## Band gaps of crystals of space group Pmn2_1 that contain nitrogen

Calculations with LDA, run in SIESTA, supply the band gaps of the 8 crystals of space group Pmn2_1 that contain nitrogen in the table. A prior relaxation with r2SCAN supplies the crystal structures for these calculations. The mean atomic mass in the table follows from the formula and not from the calculations.

| crystal | band gap (eV) | mean atomic mass (u) |
|---|---|---|
| ZrTiN | 0.00 | 51.0 |
| HfTiN | 0.00 | 80.1 |
| Ga2PN | 0.00 | 46.1 |
| In2PN | 0.00 | 68.7 |
| Al2PN | 0.20 | 24.7 |
| B2PN | 0.48 | 16.7 |
| InAlN2 | 1.20 | 42.5 |
| AlBN2 | 4.24 | 16.5 |

The mean atomic mass and the band gap mostly move in opposite directions in this table. InAlN2 and Al2PN run against this trend: InAlN2 has the higher mean atomic mass (42.5 u against 24.7 u), yet its band gap is larger, 1.20 eV against 0.20 eV. For B2PN the mean atomic mass is 16.7 u and for AlBN2 it is 16.5 u, almost the same, but the band gap reaches 0.48 eV and 4.24 eV respectively.